GPAW calculations at the PBEsol level gave the density of states near the Fermi level and mean nearest-neighbour distance of 19 films that contain vanadium shown in the table.

```
crystal         crystal structure                    film  DOS within 0.2 eV of the Fermi level (states/eV per atom)  mean nearest-neighbour distance (Å)
VReB4(11-20)                P-6m2                   8.6 Å                                                      0.445                                1.865
Ta2VW3(010)                  Cmmm                   4.5 Å                                                      1.313                                2.622
VW(010)                      Cmmm                   6.6 Å                                                      1.129                                2.614
VW2Si6(001)                  Immm                  14.3 Å                                                      0.484                                2.547
V2W3(110)                    C2/m                  12.3 Å                                                      0.816                                2.552
VSi2(0001)                 P6_222                   8.4 Å                                                      0.966                                2.469
VGaGe2(11-20)                P3m1                   4.1 Å                                                      0.568                                2.476
Ta2V(001)                    Fmmm                   6.6 Å                                                      1.299                                2.621
V3B4(100)                    Immm                   5.9 Å                                                      0.525                                1.930
TiVSi2Ge2(100)                 C2                   6.3 Å                                                      0.697                                2.509
NbVC(010)                  P2_1/m                   7.5 Å                                                      0.800                                2.021
VGaC2(11-20)                 P3m1                   8.4 Å                                                      0.378                                1.884
V3B2(100)                  P4/mbm                  11.4 Å                                                      0.633                                2.039
NbVSi4(0001)                    –  8 Å, Nb at the surface                                                      0.757                                2.503
V2SeS(100)                   Pmmn                   9.6 Å                                                      1.002                                2.303
ScVSiGe(010)               Pmc2_1                  10.1 Å                                                      1.045                                2.510
HfVSi(100)                 P4/nmm                   7.2 Å                                                      0.927                                2.548
VAl(11-20)                WC type                   4.1 Å                                                      0.984                                2.484
V3Si4As2(001)                C222                  19.3 Å                                                      0.516                                2.447
```

- The highest density of states near the Fermi level in the table is that of Ta2VW3(010), 1.313 states/eV per atom, and the lowest is that of VGaC2(11-20), 0.378 states/eV per atom.
- A higher density of states near the Fermi level usually goes together with a larger mean nearest-neighbour distance in this table.
- The trend is broken by V2SeS(100) and VW2Si6(001). With 1.002 states/eV per atom, V2SeS(100) has a higher density of states near the Fermi level than VW2Si6(001) with 0.484 states/eV per atom, but the mean nearest-neighbour distance of V2SeS(100) (2.303 Å) is smaller than that of VW2Si6(001) (2.547 Å).
- Separating the 3 crystals that contain boron from the others gives mean densities of states near the Fermi level of 0.534 states/eV per atom and 0.855 states/eV per atom, respectively.
- V2W3(110) and NbVC(010) have nearly the same density of states near the Fermi level (0.816 states/eV per atom and 0.800 states/eV per atom) but clearly different mean nearest-neighbour distances (2.552 Å and 2.021 Å).